The following table collects the shear modulus and formation energy for 11 crystals that contain germanium. Every entry comes from a calculation with SevenNet-l3i5 in SevenNet.

| crystal | structure | shear modulus (GPa) | formation energy (eV/atom) |
|---|---|---|---|
| SiGeSn2O6 | R3 | 18.0 | -1.8173 |
| ScTaSiGe | Pmc2_1 | 52.4 | -0.5414 |
| Co2Ru2Si3Ge | Pm | 68.4 | -0.4821 |
| Ni2Pd2SiGe3 | Pm | 27.0 | -0.4070 |
| Co2Ni2SiGe | P3m1 | 32.7 | -0.3730 |
| NiPtGe | P6_3/mmc | 32.9 | -0.3328 |
| TiVGe4 | F222 | 52.1 | -0.2821 |
| CuGeP2 | I-42d | 24.9 | -0.0714 |
| Si11Ge3 | R3m | 43.6 | 0.0118 |
| Si3Ge3Sn2 | P2_1 | 26.2 | 0.0743 |
| ZrSi5Ge6 | Cm | 25.0 | 0.0783 |

If we sort by formation energy, ZrSi5Ge6 comes out on top with 0.0783 eV/atom and SiGeSn2O6 ends up last with -1.8173 eV/atom. Comparing formation energy with shear modulus, we find no clear relation between the two in this table.